For each of 9 point defects in crystals that contain phosphorus, the table gives maximum shift of a host atom and outward shift of the neighbours. These are PET-OMat-S results obtained with UPET.

| crystal | crystal structure | defect | max. shift of a host atom (Å) | mean outward shift of neighbours (Å) |
|---|---|---|---|---|
| Rh2P | antifluorite | Rh-on-P antisite, cell of 24 atoms | 0.083 | 0.08 |
| MgVPBr | P4/mmm | V-on-Mg antisite, cell of 32 atoms | 0.083 | -0.07 |
| Al3GaP4 | P-43m | P vacancy, cell of 31 atoms | 0.153 | -0.11 |
| In5AsP4 | R3m | P vacancy (site 4 of 4), cell of 29 atoms | 0.233 | -0.15 |
| Na4Mg4Sb3P | Cm | Na vacancy (site 4 of 4), cell of 47 atoms | 0.275 | -0.07 |
| Al3GaAsP3 | Cm | P vacancy (next to 2 Al and 2 Ga), −1% biaxial strain in the (001) plane, cell of 31 atoms | 0.285 | -0.19 |
| Ga6PN5 | P3m1 | Ga vacancy (site 6 of 6), cell of 35 atoms | 0.304 | 0.29 |
| B5AsP2N2 | Cm | As vacancy, cell of 39 atoms | 0.502 | -0.05 |
| Ga5As4P | Cm | As vacancy (site 1 of 4), cell of 29 atoms | 0.567 | -0.18 |

The outward shift of the neighbours of the Ga vacancy in Ga6PN5, 0.29 Å, is the largest in the table. That of the P vacancy in Al3GaAsP3, -0.19 Å, is the smallest. The data show no clear dependence of maximum shift of a host atom on outward shift of the neighbours. Crystals that contain arsenic (4 of them) average -0.14 Å in outward shift of the neighbours. The remaining crystals average 0.02 Å.